### Drude plasma energy and Poisson's ratio for a set of crystals that contain nickel

For 7 crystals that contain nickel, Drude plasma energy and Poisson's ratio were computed at the PBEsol level using VASP and are summarized in the table.

| crystal | structure | Drude plasma energy (eV) | Poisson's ratio |
|---|---|---|---|
| Sr2NiCuAs2 | P-6m2 | 3.294 | 0.2551 |
| Fe3Ni | Cu3Au type | 5.843 | 0.2691 |
| ScAl3Ni2 | P-3m1 | 4.870 | 0.3327 |
| Ta2Ni | I4/mcm | 3.981 | 0.3333 |
| NiPdSi2 | Pmm2 | 5.337 | 0.3856 |
| NiRuGe2 | P4/mmm | 5.264 | 0.3883 |
| NiIrGe | P4/nmm | 3.581 | 0.4357 |

Poisson's ratio varies independently of Drude plasma energy across the listed crystals, as far as the table shows.